Calculated formation energy and mean nearest-neighbour distance of crystals that contain germanium

Listed below are the calculated formation energy and mean nearest-neighbour distance of 9 crystals that contain germanium. All values come from MACE-MPA-0+D3(BJ) calculations carried out in MACE.

| crystal | structure | formation energy (eV/atom) | mean nearest-neighbour distance (Å) |
|---|---|---|---|
| Si3GeO8 | Cmmm | -2.64 | 1.79 |
| SiGeO4 | P2_1 | -2.40 | 1.67 |
| ZrGePb2O6 | Pmm2 | -2.13 | 2.01 |
| GeSnO4 | Pmn2_1 | -1.87 | 1.95 |
| ZnGeO3 | Amm2 | -1.70 | 1.82 |
| Zn5Ge3O8 | Pm | -1.37 | 1.92 |
| ZnCu2GeTe4 | I-4 | -0.11 | 2.57 |
| GeSnSe4 | P-42_1m | -0.09 | 2.58 |
| Hg2GeSnAs4 | I-4 | 0.07 | 2.53 |

As a general tendency, the formation energy is higher where the mean nearest-neighbour distance is larger. One exception concerns ZrGePb2O6 and ZnGeO3. The mean nearest-neighbour distance is larger for ZrGePb2O6 (2.01 Å) than for ZnGeO3 (1.82 Å), while the formation energy of ZrGePb2O6, at -2.13 eV/atom, is lower than that of ZnGeO3, at -1.70 eV/atom. The mean nearest-neighbour distance ranges from 1.67 Å for SiGeO4 to 2.58 Å for GeSnSe4.

Calculations of this kind do not show whether all of these crystals can be made, and some of them exist only on paper.